We calculated the minimum direct gaps of 12 crystals that contain carbon with SCAN+rVV10, using VASP 6.6.1, and the results are listed below. The crystal structures had been relaxed with r2SCAN+D3(BJ) before these calculations. The mean atomic mass in the table is not a calculated result. It follows directly from the formula.

| crystal | structure | mean atomic mass (u) | minimum direct gap (eV) |
|---|---|---|---|
| H16C11O2 | P-1 | 6.22 | 3.1 |
| H16C11S2 | P-1 | 7.32 | 2.0 |
| H9C12S2NO | P2_1/c | 9.89 | 2.9 |
| H16Se2C11 | P-1 | 10.56 | 1.7 |
| ZnH6C2 | P2_1/c | 10.61 | 4.8 |
| Te2H16C11 | P-1 | 13.91 | 0.8 |
| H5SeC9ClO | P-1 | 14.33 | 1.3 |
| CO2 | R-3c | 14.67 | 7.3 |
| CS2 | R-3c | 25.38 | 3.3 |
| HgH4C3I2N | P-1 | 46.22 | 2.5 |
| Se2C | R-3c | 56.65 | 2.5 |
| Te2C | R-3c | 89.07 | 1.3 |

- In this table there is no clear relation between mean atomic mass and minimum direct gap.
- Compare H16Se2C11 and ZnH6C2. Their mean atomic mass is close (10.56 u versus 10.61 u), while their minimum direct gap is not (1.7 eV versus 4.8 eV).
- CO2 comes out on top in minimum direct gap, at 7.3 eV, while Te2H16C11 sits at the bottom with 0.8 eV.